## Crystals that contain caesium, minimum direct gaps

This entry lists 8 crystals that contain caesium together with their minimum direct gaps, which I obtained from RPBE+D3 calculations in PySCF. Before these calculations I relaxed the structures with PBEsol. The column with mean atomic mass is taken from the formula, not from any calculation.

```
crystal	structure	minimum direct gap (eV)	mean atomic mass (u)
CsCl	CsCl type	5.748	84.2
CsCl	rock salt	5.394	84.2
CsCl	zinc blende	4.689	84.2
CsCl	P6_3/mmc	4.647	84.2
CsBaI2Cl	Pmmm	3.704	111.9
CsPbI2Cl	Pmmm	2.380	125.9
CsGeI2Cl	Pmmm	1.912	99.0
CsSnI2Cl	Pmmm	1.708	108.2
```

Where the minimum direct gap is larger, the mean atomic mass tends to be lower, with some exceptions. CsBaI2Cl does not fit this: its minimum direct gap is larger than that of CsGeI2Cl (3.704 eV against 1.912 eV), yet its mean atomic mass is higher (111.9 u against 99.0 u).

I cannot tell from these calculations whether every one of these crystals can be made. Some are known only on paper.